This table covers 7 crystals that contain lithium. For each crystal it gives the band gap, elastic constant C44 and elastic constant C11. The values come from calculations with PBE, run in VASP.

```
crystal            band gap (eV)  C44 (GPa)  C11 (GPa)
LiMg (CsCl type)             0.0      28.60         36
LiCu (CsCl type)             0.0      42.16         41
Li2MnSn (Heusler)            0.0      53.19         47
Li2CuS2 (P-4m2)              0.0      11.67         69
LiGaAsI (R3m)                0.7       9.08         70
LiBiO3 (R-3c)                0.5      75.37        192
LiNiIO6 (P312)               1.1       7.24        219
```

The elastic constant C11 ranges from 36 GPa for LiMg to 219 GPa for LiNiIO6. Where the band gap is larger, the elastic constant C11 is usually higher too. Compare LiGaAsI with LiBiO3. The band gap is larger for LiGaAsI (0.7 eV against 0.5 eV). The elastic constant C11 is lower for LiGaAsI (70 GPa against 192 GPa). This runs against the tendency.